This page collects calculated elastic constant C12, elastic constant C11 and transverse speed of sound for 13 crystals of three elements. The calculations used LDA in the unnamed plane-wave code.

```
crystal                    C12 (GPa)  C11 (GPa)  transverse speed of sound (km/s)
LiCoO2 (R-3m)                    126      395.1                             4.267
ScGaO3 (R-3)                     190      364.3                             4.074
Hg3TeS2 (I4/mmm)                  66      107.4                             1.575
Mn3Ge2Sn (P6/mmm)                 94      281.9                             3.413
AlRu2Mo (Heusler)                228      379.5                             3.180
Hf4CN2 (I4/mmm)                  165      457.8                             3.069
HfTiN2 (P4/mmm)                  233      547.4                             4.294
LaCo2Ge (R-3m)                    88      223.0                             2.276
CuGeAs (half-Heusler)             77      158.2                             1.956
Mn4Co3Ni (P4/mmm)                185      318.0                             3.461
Zn5CdS6 (P3m1)                    62      124.3                             2.668
LaFeO3 (cubic perovskite)        150      356.9                             3.619
MnGaCo2 (Heusler)                213      302.1                             3.257
```

A higher transverse speed of sound mostly goes with a higher elastic constant C11 here. Mn4Co3Ni breaks the pattern when set beside Hf4CN2. Its transverse speed of sound is higher (3.461 km/s against 3.069 km/s). Its elastic constant C11, however, is lower (318.0 GPa against 457.8 GPa). Of all entries, HfTiN2 has the highest transverse speed of sound, 4.294 km/s. Hg3TeS2 has the lowest one, 1.575 km/s.